Computed substitution energy, change in volume per atom and gap between filled and empty levels of point defects in crystals that contain oxygen

For 7 point defects in crystals that contain oxygen, the substitution energy, change in volume per atom and gap between filled and empty levels given below were computed with the unnamed code at the HSE06 level.

```
crystal  crystal structure                      defect  substitution energy (eV)  change in volume (%)  gap between filled and empty levels (eV)
La2O3                P-3m1   V-doped, cell of 45 atoms                     2.731                  -0.6                                     3.175
SrTiO3              I4/mcm  Ru-doped, cell of 40 atoms                     8.010                  -1.1                                     2.219
TiO2              I4_1/amd  Zn-doped, cell of 30 atoms                    10.936                   1.0                                     0.482
ZrO2                P2_1/c  Zn-doped, cell of 24 atoms                    11.181                   0.3                                     1.741
Ca3GeO               Pm-3m   S-doped, cell of 40 atoms                     3.466                   4.4                                     0.535
BaWO4               I4_1/a  Ca-doped, cell of 24 atoms                     0.695                  -5.4                                     6.223
Cu2O                 Pn-3m  Na-doped, cell of 24 atoms                    -1.170                   2.5                                     2.003
```

The gap between filled and empty levels ranges from 0.482 eV for Zn-doped TiO2 to 6.223 eV for Ca-doped BaWO4. With some exceptions, the crystals with a larger gap between filled and empty levels show a smaller change in volume per atom. This tendency is not without exceptions. Although V-doped La2O3 has the larger gap between filled and empty levels (3.175 eV against 2.219 eV for Ru-doped SrTiO3), its change in volume per atom of -0.6 % is larger than that of Ru-doped SrTiO3, -1.1 %.